The following table holds results for 13 crystals that contain oxygen, namely their band gaps. These were computed with mBJ in VASP. The crystal structures used here were relaxed beforehand with PBEsol. The mean atomic mass follows from the formula of each crystal, so it is known before any calculation is run.

| crystal | structure | mean atomic mass (u) | band gap (eV) |
|---|---|---|---|
| BaTiO3 | Amm2 | 47 | 3.01 |
| MgZnSiSnO6 | R3 | 33 | 4.69 |
| SrHf2PbO6 | Amm2 | 75 | 4.59 |
| Sr2NbBiO6 | Pmm2 | 57 | 1.59 |
| AgSbO3 | P4/mbm | 56 | 0.00 |
| Mg5Zn2O7 | R-3m | 26 | 5.12 |
| Hf2SiGeO8 | P-4m2 | 49 | 4.29 |
| NaLi3O2 | Pn-3m | 13 | 6.17 |
| MgZnSi2O6 | C2/c | 24 | 6.07 |
| LiLaTi2O6 | Amm2 | 34 | 3.31 |
| MgZnGeSnO6 | R3 | 38 | 4.12 |
| CdSnO3 | Pnma | 56 | 2.73 |
| AlInO3 | Cm | 38 | 3.86 |

Across most of the table, the crystals with a higher mean atomic mass are the ones with a smaller band gap. BaTiO3 and SrHf2PbO6 are one counterexample. The mean atomic mass of SrHf2PbO6 (75 u) is higher than that of BaTiO3 (47 u), but the band gap of SrHf2PbO6 (4.59 eV) is larger than that of BaTiO3 (3.01 eV). Likewise, Hf2SiGeO8 has a higher mean atomic mass than LiLaTi2O6 (49 u and 34 u), while its band gap is larger than that of LiLaTi2O6 (4.29 eV and 3.31 eV).